Below are net spin moment per atom, mean nearest-neighbour distance and density of 9 crystals that contain molybdenum. All values were calculated with PBE in VASP.

\begin{tabular}{lrrr}
\hline
crystal & net moment per atom (μB) & mean nearest-neighbour distance (Å) & density (g/cm³) \\
\hline
GaFe3Mo3Ge (Pm) & 0.8 & 2.594 & 8.907 \\
Ti4W3MoC4N4 (P3m1) & 0.2 & 2.173 & 9.490 \\
RbIn2MoF6 (Fm-3m) & 0.3 & 2.375 & 4.189 \\
VCo2MoSi2 (Fmm2) & 0.0 & 2.362 & 6.345 \\
FeMo2 (Fmmm) & 0.7 & 2.604 & 9.508 \\
Co2Mo (cubic Laves) & 0.6 & 2.475 & 9.793 \\
TaNbCo12Mo2 (P-6m2) & 0.3 & 2.489 & 10.370 \\
Ta2MoN3 (P-62m) & 0.1 & 2.070 & 12.188 \\
FeCo3Pt3Mo (Pmm2) & 0.9 & 2.609 & 14.136 \\
\hline
\end{tabular}

Where the mean nearest-neighbour distance is larger, the net spin moment per atom is usually larger too. An exception: VCo2MoSi2 has a larger mean nearest-neighbour distance than Ti4W3MoC4N4 (2.362 Å against 2.173 Å), while its net spin moment per atom is smaller (0.0 μB against 0.2 μB). Mean nearest-neighbour distance ranges from 2.070 Å for Ta2MoN3 to 2.609 Å for FeCo3Pt3Mo.